Formation energies of crystals that contain carbon

This table holds the formation energies that I calculated for 8 crystals that contain carbon. The calculations were done with r2SCAN in GPAW. The mean atomic mass is given by the formula and was not part of the calculations.

| crystal | mean atomic mass (u) | formation energy (eV/atom) |
|---|---|---|
| Na4P3C4N (Fmm2) | 21 | 0.3385 |
| MgGa2C2 (P-6m2) | 38 | 0.7423 |
| Si4SnC (Cm) | 41 | 0.4652 |
| ZrMo3CN3 (Amm2) | 54 | -0.5432 |
| WSiC2 (Pm) | 59 | 0.2569 |
| TaNb5C2N4 (C2/m) | 60 | -1.0233 |
| Ta2Nb3C2N3 (Amm2) | 71 | -0.9311 |
| Ta3Nb3C4 (P3m1) | 87 | -0.4763 |

On the whole, a higher mean atomic mass goes with a lower formation energy in this table. An exception is Ta3Nb3C4: its mean atomic mass (87 u) is higher than that of TaNb5C2N4 (60 u), yet its formation energy (-0.4763 eV/atom) is higher than that of TaNb5C2N4 (-1.0233 eV/atom). Averaged over the 3 crystals that contain niobium, the formation energy is -0.8102 eV/atom, against 0.2519 eV/atom for the remaining ones.